The table lists the minimum optical phonon frequency, transverse speed of sound and Young's modulus of 17 crystals of space group P3m1, calculated with PBE in CP2K.

| crystal | min. optical phonon at Γ (cm⁻¹) | transverse speed of sound (km/s) | Young's modulus (GPa) |
|---|---|---|---|
| SiGe | 65 | 3.825 | 135.5 |
| ScAlInN3 | 126 | 4.496 | 289.9 |
| GaAlAs2 | 35 | 3.024 | 96.9 |
| YScInN3 | 98 | 3.945 | 240.8 |
| Zn2SeS | 61 | 2.521 | 75.3 |
| ScInN2 | 120 | 3.080 | 128.6 |
| GaB2PN2 | 213 | 5.261 | 289.1 |
| B2PN | 279 | 7.759 | 436.4 |
| In4Sb2AsP | 29 | 2.007 | 53.8 |
| GaAlN2 | 198 | 4.949 | 279.9 |
| Al3AsP2 | 80 | 4.062 | 114.6 |
| GeSn2C | 51 | 2.445 | 87.3 |
| ZnCdHgTe3 | 24 | 1.575 | 40.1 |
| SiSnC2 | 88 | 4.740 | 281.3 |
| AlB2PN2 | 205 | 6.558 | 328.6 |
| Hg4TeSeS2 | 16 | 1.317 | 34.4 |
| Al3As2P | 70 | 3.675 | 107.7 |

Across the table, the Young's modulus spans from 34.4 GPa for Hg4TeSeS2 up to 436.4 GPa for B2PN. On the whole, the transverse speed of sound and the Young's modulus rise together, with a higher transverse speed of sound mostly matching a higher Young's modulus. GaAlN2 and ScAlInN3 run against this tendency. GaAlN2 has the higher transverse speed of sound of the two (4.949 km/s against 4.496 km/s), yet its Young's modulus is lower (279.9 GPa against 289.9 GPa).